This table holds calculated band gaps for 15 crystals that contain chlorine. The method is PBE+SOC, and the program is SIESTA 5.4.2. The crystal structures were relaxed beforehand with PBE, a different method from the one used here. Unlike the other columns, the mean atomic mass is taken from the formula alone. A calculation of this kind does not settle whether each crystal can be made. Several may exist only on paper.

```
crystal       structure  mean atomic mass (u)  band gap (eV)
Na2SbH2Cl            Pm                    34           0.60
Rb2Na2PCl          R-3m                    47           0.00
SrClF            P4/nmm                    47           6.06
K2SrSnCl6        P4/mmm                    50           1.49
BaSr3Cl4F4         I4mm                    51           5.92
Rb2K2PCl           R-3m                    53           0.00
BaSrCl2F2          Imma                    56           5.89
Ba3SrCl4F4         I4mm                    60           5.92
K2HgSnCl6        P4/mmm                    61           0.00
K2SnPbCl6        P4/mmm                    62           0.59
BaClF            P4/nmm                    64           5.89
Ag2Cl3             R-3c                    64           0.00
LiAg3Br2Cl2        P4mm                    70           1.04
Cs2InBiCl6        Fm-3m                    80           0.40
Cs2InBiBrCl5       I4mm                    85           0.54
```

Knowing the mean atomic mass of a crystal in this table tells us little about its band gap. The mean atomic mass of Ba3SrCl4F4 is 60 u, that of K2HgSnCl6 61 u, close to each other. Yet the band gap is 5.92 eV for Ba3SrCl4F4 and 0.00 eV for K2HgSnCl6.